### Maximum atomic spin moment and density of states near the Fermi level of point defects in crystals that contain niobium

This page collects maximum atomic spin moment and density of states near the Fermi level for 8 point defects in crystals that contain niobium. All values come from PBE calculations in SIESTA. All structures come from a prior relaxation with PBEsol.

| crystal | crystal structure | defect | max. spin moment of an atom (μB) | DOS within 0.4 eV of the Fermi level (states/eV per atom) |
|---|---|---|---|---|
| NbFeO4 | Cmmm | N-doped, +2% biaxial strain in the (001) plane, cell of 24 atoms | 3.966 | 0.3 |
| ZrNbC2 | R-3m | Mn-doped, cell of 28 atoms | 2.360 | 0.3 |
| TaNbAl6 | C2/m | Fe-doped, cell of 24 atoms | 2.854 | 0.3 |
| Nb4MnC2S4 | P2/m | 25% Br | 3.816 | 0.4 |
| Nb2Cr2CN | P4mm | Fe-doped, cell of 24 atoms | 1.353 | 0.5 |
| NbCo3 | Cu3Au type | Nb vacancy, cell of 31 atoms | 1.055 | 1.0 |
| TaNbCo4 | F-43m | Ta vacancy, cell of 23 atoms | 0.017 | 1.4 |
| NbCo2 | cubic Laves | Nb vacancy, cell of 23 atoms | 0.011 | 1.4 |

In most cases, a higher density of states near the Fermi level goes together with a smaller maximum atomic spin moment. The tendency does not hold for Nb4MnC2S4 with 25% Br and Mn-doped ZrNbC2. With 0.4 states/eV per atom against 0.3 states/eV per atom, Nb4MnC2S4 with 25% Br has the higher density of states near the Fermi level, yet its maximum atomic spin moment (3.816 μB) is larger than that of Mn-doped ZrNbC2 (2.360 μB). Averaging the maximum atomic spin moment gives 0.361 μB over the 3 crystals that contain cobalt and 2.870 μB over the others. The maximum atomic spin moment ranges from 0.011 μB for the Nb vacancy in NbCo2 to 3.966 μB for N-doped NbFeO4.